Properties of crystals that contain gallium: formation energy, density and mean nearest-neighbour distance

Calculations with SevenNet-0, performed in SevenNet, provide the formation energy, density and mean nearest-neighbour distance of the 13 crystals that contain gallium shown below. Values of the mean atomic mass come from the chemical formula alone and are not outputs of the calculations. Whether every one of these crystals can actually be made is not settled by such calculations. Some are known only on paper.

| crystal | structure | formation energy (eV/atom) | density (g/cm³) | mean atomic mass (u) | mean nearest-neighbour distance (Å) |
|---|---|---|---|---|---|
| ScGa2Ru | Heusler | -0.5167 | 7.521 | 71.37 | 2.735 |
| GaFe3 | Cu3Au type | -0.2001 | 8.049 | 59.31 | 2.587 |
| Ga2Cu2SeS3 | I4/mmm | -0.2045 | 5.375 | 55.21 | 2.483 |
| ZnGaAgSe3 | Cm | -0.5291 | 5.279 | 79.98 | 2.477 |
| AlGaBSb3 | P3m1 | 0.1576 | 5.185 | 78.80 | 2.476 |
| MnGa4 | Im-3m | -0.1805 | 6.299 | 66.77 | 2.427 |
| Ga2In4As4PN | C222 | -0.1311 | 5.291 | 78.62 | 2.406 |
| AlGaAsP | Cm | -0.4796 | 3.785 | 50.65 | 2.405 |
| GaAl3N4 | R-3m | -0.9917 | 4.990 | 25.84 | 2.038 |
| GaSbN2 | P3m1 | 0.1493 | 5.330 | 54.87 | 2.029 |
| MgAlGa3CdO8 | R3m | -2.1075 | 5.346 | 35.78 | 1.990 |
| LuAlGa2O6 | R3 | -2.5751 | 6.929 | 43.74 | 1.948 |
| ScGaCu2O4 | P312 | -1.8704 | 5.167 | 38.22 | 1.908 |

Crystals with a larger mean nearest-neighbour distance generally have a higher mean atomic mass as well. Compared with Ga2In4As4PN, Ga2Cu2SeS3 has a larger mean nearest-neighbour distance (2.483 Å versus 2.406 Å) but a lower mean atomic mass (55.21 u versus 78.62 u), contrary to the general pattern. In terms of mean nearest-neighbour distance, Ga2In4As4PN (2.406 Å) and AlGaAsP (2.405 Å) are almost indistinguishable. Their mean atomic mass, however, is 78.62 u and 50.65 u respectively. At 2.735 Å, ScGa2Ru has the largest mean nearest-neighbour distance in the table, and ScGaCu2O4, at 1.908 Å, has the smallest.